### Table of effective hole mass, transverse speed of sound and shear modulus for crystals of space group Cm

For 13 crystals of space group Cm, the effective hole mass, transverse speed of sound and shear modulus given here come from PBEsol calculations run in the unnamed code.

| crystal | hole mass (mₑ) | transverse speed of sound (km/s) | shear modulus (GPa) |
|---|---|---|---|
| B2PN | 0.478 | 8.22 | 219 |
| Y2ScInN4 | 0.567 | 4.08 | 104 |
| Al2B4Sb2AsP3 | 0.281 | 4.20 | 73 |
| Sc2SiSnO7 | 2.119 | 3.49 | 50 |
| AlGa5As2P4 | 0.192 | 3.36 | 48 |
| Al5Ga3As4P4 | 0.312 | 3.36 | 41 |
| ZnCu2SiSeS3 | 0.450 | 2.81 | 35 |
| Ge3TeSeS | 0.089 | 2.38 | 32 |
| Zn3Al3Sb2AsSe3 | 0.198 | 2.53 | 30 |
| Zn2AlAgSe3S | 0.325 | 2.22 | 25 |
| Zn2CdTe2Se | 0.167 | 1.91 | 21 |
| ZnCd3HgTe5 | 0.092 | 1.58 | 16 |
| CuAg2Se2C3SN3 | 0.574 | 1.60 | 9 |

The shear modulus of B2PN, 219 GPa, is the highest shear modulus listed, while that of CuAg2Se2C3SN3, 9 GPa, is the lowest shear modulus. Where the shear modulus is higher, the transverse speed of sound is mostly higher too. Compare Y2ScInN4 with Al2B4Sb2AsP3: the shear modulus is 104 GPa against 73 GPa, while the transverse speed of sound is 4.08 km/s against 4.20 km/s, so the transverse speed of sound of Y2ScInN4 is lower despite its higher shear modulus. For the 3 crystals that contain nitrogen, the mean shear modulus comes to 111 GPa, while the other crystals give 37 GPa.